This entry collects effective electron mass, minimum direct gap, effective hole mass and volume per atom for 14 crystals that contain lead. The values come from r2SCAN calculations carried out in VASP.

```
crystal      structure  electron mass (mₑ)  minimum direct gap (eV)  hole mass (mₑ)  volume per atom (Å³)
Cs2Pb2BrCl5     I4/mmm                 0.3                     2.30            0.21                  37.3
Pb5Te4S         I4/mmm                 0.2                     0.67            0.13                  33.2
HgPb5S6          P-6m2                 0.3                     1.53            0.27                  31.3
Hg2Pb6Se5S3         Pm                 0.2                     1.19            0.30                  28.5
ZnPbS2             R3m                 0.3                     2.08            0.68                  24.1
Si9Pb              I-4                 0.3                     1.30            0.21                  21.6
Zn2PbS3          P-3m1                 0.2                     1.37            0.41                  19.3
WPbO4            P2_13                 3.0                     4.87            4.27                  16.8
LaPb2BiO6          R-3                 0.6                     2.14            2.31                  16.6
In2Pb3O6        I4/mmm                 0.5                     1.62            1.38                  16.1
WPb2TeO8           I-4                 1.4                     3.04            1.54                  15.2
Zr3SnPb2O9       P-3m1                 0.3                     2.63            0.53                  14.5
PbSbAsO6          P312                 0.4                     3.05            0.64                  13.7
TiSnPb2O6         I4mm                 0.3                     3.09            0.65                  13.0
```

As a rule, though not always, a larger volume per atom comes with a smaller minimum direct gap. Cs2Pb2BrCl5 and Si9Pb run against this trend. The volume per atom of Cs2Pb2BrCl5 is larger (37.3 Å³ versus 21.6 Å³), while its minimum direct gap is larger (2.30 eV versus 1.30 eV). Likewise, WPbO4 has a larger volume per atom than Zr3SnPb2O9 (16.8 Å³ and 14.5 Å³ respectively), although its minimum direct gap, 4.87 eV, is larger than the 2.63 eV found for Zr3SnPb2O9. Cs2Pb2BrCl5 has the largest volume per atom in the table, at 37.3 Å³, while TiSnPb2O6 has the smallest, at 13.0 Å³. Averaged over the 7 crystals that contain oxygen, the volume per atom is 15.1 Å³, compared with 27.9 Å³ for the others.